The table lists 10 films that contain aluminium with their ionisation energy, electron affinity and minimum direct gap. All values were calculated with rev-vdW-DF2 in CP2K. Before these calculations, all structures were relaxed with r2SCAN.

| crystal | crystal structure | film | ionisation energy (eV) | electron affinity (eV) | minimum direct gap (eV) |
|---|---|---|---|---|---|
| Al2GaAsP2(010) | Imm2 | 5.9 Å | 5.634 | 5.20 | 0.6 |
| Al4GaSb5(100) | Imm2 | 8.7 Å | 4.912 | 4.13 | 0.8 |
| ScAl5N6(010) | C2/m | 8.8 Å | 4.830 | 4.01 | 0.8 |
| AlInTl2Se4(100) | I-42m | 8.0 Å | 5.986 | 4.99 | 1.1 |
| AlInO3(10-10) | P6_3/mmc | 11.4 Å | 5.727 | 4.46 | 1.4 |
| Sc3AlN4(11-20) | R-3m | 6.2 Å | 3.938 | 2.79 | 1.4 |
| AlGa3PN3(010) | Cm | 6.7 Å | 5.525 | 3.98 | 1.5 |
| GaAlN2(010) | Cm | 7.9 Å | 5.859 | 3.69 | 2.2 |
| AlAs(10-10) | wurtzite | 3.5 Å | 5.777 | 3.20 | 2.6 |
| AlBN2(11-20) | R3m | 8.5 Å | 5.257 | 2.77 | 2.6 |

- The electron affinity and the minimum direct gap tend to move in opposite directions. Where the electron affinity is larger, the minimum direct gap is mostly smaller.
- Compare AlInO3(10-10) and ScAl5N6(010). The electron affinity of AlInO3(10-10) is larger, at 4.46 eV against 4.01 eV. Yet its minimum direct gap is larger: 1.4 eV against 0.8 eV.
- Compare Sc3AlN4(11-20) and AlBN2(11-20). Their electron affinity is nearly the same, 2.79 eV and 2.77 eV. Their minimum direct gap, however, differs clearly: 1.4 eV and 2.6 eV.
- The mean electron affinity is 3.45 eV among the 5 crystals that contain nitrogen. It is 4.40 eV among all other entries.
- Of all entries, Al2GaAsP2(010) has the largest electron affinity (5.20 eV). At the other end stands AlBN2(11-20), with 2.77 eV.